This table covers 11 crystals of space group P4/mmm. It gives their volume per atom and Debye temperature, calculated with optB88-vdW. The program was CP2K.

| crystal | volume per atom (Å³) | elastic Debye temperature (K) |
|---|---|---|
| HfTiCN | 11.0 | 672.91 |
| TaNbC2 | 11.3 | 629.27 |
| SnPbTeS | 31.5 | 211.10 |
| AuPt | 16.9 | 171.68 |
| Na2ClF | 18.2 | 384.05 |
| CsSnI2Cl | 44.7 | 137.77 |
| TiTaC2 | 10.7 | 697.19 |
| CsSnICl2 | 40.2 | 151.30 |
| HfTiC2 | 11.5 | 648.95 |
| CdPbSe2 | 27.6 | 205.31 |
| HfTaC2 | 11.8 | 568.91 |

TiTaC2 has the highest Debye temperature in the table, 697.19 K. CsSnI2Cl has the lowest Debye temperature, 137.77 K. As a rule, the volume per atom is smaller where the Debye temperature is higher. The rule is not strict. An exception: SnPbTeS has a higher Debye temperature than AuPt (211.10 K against 171.68 K). Its volume per atom is larger all the same (31.5 Å³ against 16.9 Å³). Split the table. The 5 crystals that contain carbon average 643.45 K in Debye temperature. The others average 210.20 K.